Data set: mean nearest-neighbour distance and density of states near the Fermi level of crystals of four elements

Quantum ESPRESSO was used with PBEsol to calculate the mean nearest-neighbour distance and density of states near the Fermi level of the 9 crystals of four elements tabulated below. Unlike the other columns, the mean atomic mass comes straight from the composition and involves no calculation of the crystal.

\begin{tabular}{lrrr}
\hline
crystal & mean nearest-neighbour distance (Å) & mean atomic mass (u) & DOS within 0.2 eV of the Fermi level (states/eV per atom) \\
\hline
HfVSiGe (Pmm2) & 2.617 & 83 & 0.685 \\
ScVAlAs (Pm) & 2.560 & 49 & 0.484 \\
GaIn2BiP2 (P3m1) & 2.512 & 95 & 0.046 \\
Ni3PdSiGe (P3m1) & 2.381 & 64 & 0.553 \\
YMg2PC (P4mm) & 2.292 & 36 & 0.110 \\
SrZn2CO (P3m1) & 2.189 & 49 & 0.123 \\
NbW3C2N2 (Pmm2) & 2.179 & 87 & 0.209 \\
Mn3In2Ru3C2 (P-4m2) & 2.134 & 72 & 0.670 \\
Ti2NbCN2 (P3m1) & 2.124 & 38 & 0.376 \\
\hline
\end{tabular}

The values of density of states near the Fermi level span from 0.046 states/eV per atom (GaIn2BiP2) up to 0.685 states/eV per atom (HfVSiGe). Within this table, density of states near the Fermi level and mean nearest-neighbour distance show no clear relationship.